Ionisation energy, minimum direct gap and electron affinity of sheets that contain oxygen

For 6 sheets that contain oxygen, the ionisation energy, minimum direct gap and electron affinity were calculated with HSE06@PBE using GPAW. The results are collected in the following table. All calculations used structures that had previously been relaxed with PBE+D3(BJ).

```
crystal           form  ionisation energy (eV)  minimum direct gap (eV)  electron affinity (eV)
In2Cd2O5      2 layers                    8.87                    1.839                     7.1
TeO2          2 layers                    6.64                    3.401                     3.2
Si2CO2        2 layers                    7.93                    4.057                     4.0
ZrMo2O8       2 layers                   10.00                    5.123                     5.0
AsPO4         3 layers                   10.04                    6.030                     4.2
HfO2      single layer                    9.14                    6.969                     2.4
```

The largest minimum direct gap in the table belongs to HfO2 (6.969 eV), whereas the smallest minimum direct gap is found for In2Cd2O5 (1.839 eV). As a rule, though not without exceptions, a higher ionisation energy is accompanied by a larger minimum direct gap. Against this tendency, In2Cd2O5 has a higher ionisation energy than TeO2 (8.87 eV and 6.64 eV) but a smaller minimum direct gap (1.839 eV and 3.401 eV).